**Calculated defect formation energy and maximum shift of a host atom for boron interstitials in crystals that contain silicon**

Here are 10 boron interstitials in crystals that contain silicon with their defect formation energy and maximum shift of a host atom. These values come from r2SCAN calculations run in VASP.

| crystal | crystal structure | defect | defect formation energy (eV) | max. shift of a host atom (Å) |
|---|---|---|---|---|
| ZrSi2 | Cmcm | B interstitial, cell of 31 atoms | 2.6 | 0.269 |
| Zr3Ti2Si3 | P6_3/mcm | B interstitial, cell of 33 atoms | −0.7 | 0.038 |
| HfSi | Pnma | B interstitial, cell of 33 atoms | 1.9 | 0.276 |
| CoSi | P2_13 | B interstitial, cell of 33 atoms | 3.3 | 0.305 |
| SiP2 | Pa-3 | B interstitial, cell of 25 atoms | 1.6 | 0.792 |
| Zr4HfTiSi4 | P4/m | B interstitial, cell of 31 atoms | −0.8 | 0.256 |
| TaW2MoSi8 | P2/m | B interstitial, cell of 25 atoms | 1.5 | 0.261 |
| SrSi2 | P4_132 | B interstitial, cell of 25 atoms | 2.1 | 0.723 |
| NbWMoSi6 | Fmm2 | B interstitial, cell of 28 atoms | 0.9 | 0.253 |
| SiB3 | Imma | B interstitial, cell of 33 atoms | 3.7 | 1.249 |

The defect formation energy ranges from −0.8 eV for the B interstitial in Zr4HfTiSi4 up to 3.7 eV for the B interstitial in SiB3. Looking down the columns, crystals with a higher defect formation energy usually also show a larger maximum shift of a host atom. For the B interstitial in ZrSi2 and the B interstitial in SiP2, the defect formation energy is 2.6 eV and 1.6 eV, and the maximum shift of a host atom is 0.269 Å and 0.792 Å. Here the crystal with the higher defect formation energy has the smaller maximum shift of a host atom, against the tendency. The 3 crystals that contain zirconium have a mean defect formation energy of 0.4 eV, and the rest have a mean of 2.1 eV. For clarity: the defects carry no charge, and the energies assume atoms are exchanged with the pure elements.